Using PBE+D3(BJ) in CP2K 2026.2, we obtained the lattice parameter a and minimum direct gap of 13 crystals of space group R3m that contain nitrogen. The table shows them.

\begin{tabular}{lrr}
\hline
crystal & a (Å) & minimum direct gap (eV) \\
\hline
BaSnNCl & 3.889 & 1.64 \\
CsLaNF & 3.845 & 1.74 \\
SrSnNCl & 3.719 & 1.57 \\
CaSnNCl & 3.558 & 1.77 \\
Li2HN & 3.542 & 2.87 \\
LuAgNF & 3.456 & 0.97 \\
AlGaIn2N4 & 3.348 & 0.28 \\
BaSiN2 & 3.273 & 1.23 \\
AlBAsN & 3.247 & 0.73 \\
AlBPN & 3.153 & 1.80 \\
GaAlN2 & 3.149 & 2.65 \\
SiPbN2 & 3.136 & 1.41 \\
SiGeN2 & 2.945 & 2.20 \\
\hline
\end{tabular}

We find no clear link between minimum direct gap and lattice parameter a in these crystals. Along CaSnNCl 3.558 Å, SrSnNCl 3.719 Å, BaSnNCl 3.889 Å, the lattice parameter a goes up at each step. The series differs in one element, which moves down its group.